### Calculated work function and density of states near the Fermi level of films that contain palladium

In the table below are the work function and density of states near the Fermi level of 11 films that contain palladium. These values were not taken from elsewhere but calculated by us with WC in SIESTA. Structural relaxation had already been carried out with PBE before these values were calculated.

<table>
<tr><th>crystal</th><th>crystal structure</th><th>film</th><th>work function (eV)</th><th>DOS within 0.2 eV of the Fermi level (states/eV per atom)</th></tr>
<tr><td>PdTe2(10-10)</td><td>CdI2 type</td><td>7.1 Å</td><td>4.805</td><td>0.27</td></tr>
<tr><td>PdSi(001)</td><td>P2_13</td><td>7.3 Å</td><td>4.648</td><td>0.33</td></tr>
<tr><td>NiPdSi2(100)</td><td>P2_1</td><td>9.1 Å</td><td>4.899</td><td>0.39</td></tr>
<tr><td>PdPtGe2(010)</td><td>Pmc2_1</td><td>6.3 Å</td><td>4.838</td><td>0.53</td></tr>
<tr><td>LaPd2As2(100)</td><td>I4/mmm</td><td>4.3 Å</td><td>4.585</td><td>0.54</td></tr>
<tr><td>SrPd2As2(100)</td><td>P4/nmm</td><td>9.0 Å</td><td>3.802</td><td>0.54</td></tr>
<tr><td>Ti3CoPd2Ge3(010)</td><td>Amm2</td><td>11.5 Å</td><td>3.713</td><td>0.74</td></tr>
<tr><td>Fe3Pd(010)</td><td>Cmmm</td><td>6.3 Å</td><td>4.679</td><td>0.91</td></tr>
<tr><td>Co2PdPt(110)</td><td>Pmmm</td><td>4.4 Å</td><td>5.216</td><td>1.37</td></tr>
<tr><td>CoNi3Pd2(010)</td><td>Amm2</td><td>3.7 Å</td><td>4.741</td><td>1.57</td></tr>
<tr><td>Pd3Pt2(100)</td><td>C2/m</td><td>8.1 Å</td><td>5.269</td><td>2.06</td></tr>
</table>

We see no clear relation between the density of states near the Fermi level and the work function in this table. Taking the mean work function separately, we obtain 5.108 eV for the 3 crystals that contain platinum and 4.484 eV for all others.